Results for crystals of two elements: Fermi velocity and density of states at the Fermi level

The table below lists the Fermi velocity and density of states at the Fermi level of 6 crystals of two elements, calculated with PBE in PySCF. These values refer to structures relaxed beforehand with PBEsol. Unlike the other columns, the mean atomic mass is taken from the formula rather than from any calculation.

| crystal | mean Fermi velocity (×10⁵ m/s) | mean atomic mass (u) | DOS at the Fermi level (states/eV per atom) |
|---|---|---|---|
| TaSi2 (I4/mmm) | 7.782 | 79 | 0.28 |
| ScNi (CsCl type) | 6.075 | 52 | 0.66 |
| NiRu (CsCl type) | 4.338 | 80 | 1.10 |
| MnNi (CsCl type) | 3.499 | 57 | 0.79 |
| FeNi (CsCl type) | 3.017 | 57 | 1.41 |
| CrNi (CsCl type) | 1.962 | 55 | 2.52 |

Crystals with a higher density of states at the Fermi level tend to have a lower Fermi velocity, although the trend is not strict. An exception is NiRu: its density of states at the Fermi level (1.10 states/eV per atom) is higher than that of MnNi (0.79 states/eV per atom), yet its Fermi velocity (4.338 ×10⁵ m/s) is higher than that of MnNi (3.499 ×10⁵ m/s). At the upper end of the density of states at the Fermi level values is CrNi with 2.52 states/eV per atom. At the lower end is TaSi2 with 0.28 states/eV per atom.